### Films with (110) faces and their work function and density of states near the Fermi level

Each row is one of 7 films with (110) faces, and the columns give its work function and density of states near the Fermi level as calculated with LDA using VASP. The structures themselves were relaxed with PBE, not with the method used for the values.

```
crystal        crystal structure                    film  work function (eV)  DOS within 0.2 eV of the Fermi level (states/eV per atom)
CuPt(110)                 P4/mmm                   5.9 Å               5.640                                                      1.055
LiAg2Ge(110)             Heusler                   9.1 Å               4.498                                                      0.337
NiCuAgSn(110)              F-43m                   6.6 Å               4.903                                                      0.517
Ti2AlGa(110)                Pmmm                   9.3 Å               4.523                                                      1.157
TiNbSi4(110)                F222                   8.4 Å               4.436                                                      0.490
CoTe2(110)                  Pa-3                   8.9 Å               4.931                                                      0.729
V(110)                         –  11 Å, V at the surface               5.003                                                      1.722
```

Among these crystals, TiNbSi4(110) has the smallest work function (4.436 eV) and CuPt(110) the largest (5.640 eV). Where the work function is larger, the density of states near the Fermi level is usually higher too. Not every pair follows this. For CoTe2(110) and Ti2AlGa(110) the work function is 4.931 eV and 4.523 eV, and the density of states near the Fermi level is 0.729 states/eV per atom and 1.157 states/eV per atom, so CoTe2(110) has the larger work function but the lower density of states near the Fermi level. With 4.498 eV and 4.523 eV, LiAg2Ge(110) and Ti2AlGa(110) are close in work function, yet their density of states near the Fermi level is quite different, 0.337 states/eV per atom and 1.157 states/eV per atom.